Here are 8 crystals that contain caesium. For each one the table gives the formation energy, band gap and volume per atom. These are calculated values, from PBEsol runs in GPAW.

```
crystal,structure,formation energy (eV/atom),band gap (eV),volume per atom (Å³)
CsZn4AsN2,P4/mmm,0.05,0.000,17.05
Cs2MnTlH6,Fm-3m,-0.03,0.000,16.40
Cs5KTe2H2,I4/mmm,-0.69,1.854,37.42
CsAgO,I4/mmm,-0.79,1.422,26.33
CsAlTeS,Pmm2,-0.81,0.000,34.86
CsHgBr3,P6_3mc,-1.18,1.669,34.55
Cs2HfTiBr6,P-3m1,-1.52,0.000,30.68
Cs5RbBr6,P-3m1,-1.91,4.291,45.57
```

- 3 crystals in the table contain bromine. Their mean band gap is 1.987 eV. The rest average 0.655 eV.
- On the whole, a crystal with a larger band gap also has a larger volume per atom. This is a tendency, not a law.
- Compare CsAgO and CsAlTeS. CsAgO has the larger band gap, 1.422 eV against 0.000 eV. But its volume per atom, 26.33 Å³, is smaller than the 34.86 Å³ of CsAlTeS.